Listed below are the density of states near the Fermi level, maximum shift of a host atom and outward shift of the neighbours of 12 gold vacancies, as calculated in the unnamed plane-wave code with PBEsol.

| crystal | crystal structure | defect | DOS within 0.4 eV of the Fermi level (states/eV per atom) | max. shift of a host atom (Å) | mean outward shift of neighbours (Å) |
|---|---|---|---|---|---|
| K2AuBr4 | P4/mmm | Au vacancy, cell of 27 atoms | 0.23 | 0.4 | 0.390 |
| AuO | C2/c | Au vacancy (next to 4 O), cell of 31 atoms | 0.30 | 0.5 | 0.286 |
| Ba3Zn2Au2P4 | P-3m1 | Au vacancy, cell of 32 atoms | 0.13 | 0.2 | 0.012 |
| CaAu5 | F-43m | Au vacancy (16-fold site), cell of 23 atoms | 0.30 | 0.0 | -0.005 |
| Hf2Au | I4/mmm | Au vacancy, −0.75% biaxial strain in the (001) plane, cell of 26 atoms | 0.54 | 0.0 | -0.014 |
| Y3Au4 | R-3 | Au vacancy (site 3 of 3), cell of 27 atoms | 0.66 | 0.2 | -0.027 |
| CrAu7 | Fm-3m | Au vacancy (next to 12 Au), cell of 31 atoms | 0.36 | 0.1 | -0.058 |
| Zr2Al3Au | R-3m | Au vacancy, cell of 47 atoms | 0.78 | 0.1 | -0.098 |
| SrGa2Au2 | P4/nmm | Au vacancy (4-fold site), cell of 29 atoms | 0.46 | 0.2 | -0.100 |
| CuAu5Sn6 | P-3m1 | Au vacancy (site 2 of 3), cell of 35 atoms | 0.35 | 0.1 | -0.122 |
| AuSn | Cmcm | Au vacancy, −1.5% biaxial strain in the (11-20) plane, cell of 31 atoms | 0.37 | 0.2 | -0.127 |
| MnAlFeAu | F-43m | Au vacancy, cell of 31 atoms | 0.71 | 0.4 | -0.257 |

The density of states near the Fermi level ranges from 0.13 states/eV per atom for the Au vacancy in Ba3Zn2Au2P4 to 0.78 states/eV per atom for the Au vacancy in Zr2Al3Au. Crystals with a higher density of states near the Fermi level tend to have a smaller outward shift of the neighbours, although the relation is not strict.

The Au vacancy in Hf2Au departs from this tendency: its density of states near the Fermi level is higher than that of the Au vacancy in CuAu5Sn6 (0.54 states/eV per atom against 0.35 states/eV per atom), yet its outward shift of the neighbours is larger (-0.014 Å against -0.122 Å). Another case of this kind concerns the Au vacancy in Y3Au4 and the Au vacancy in AuSn. Of the two, the Au vacancy in Y3Au4 has the higher density of states near the Fermi level, 0.66 states/eV per atom as opposed to 0.37 states/eV per atom, whereas its outward shift of the neighbours is larger: -0.027 Å against -0.127 Å for the Au vacancy in AuSn.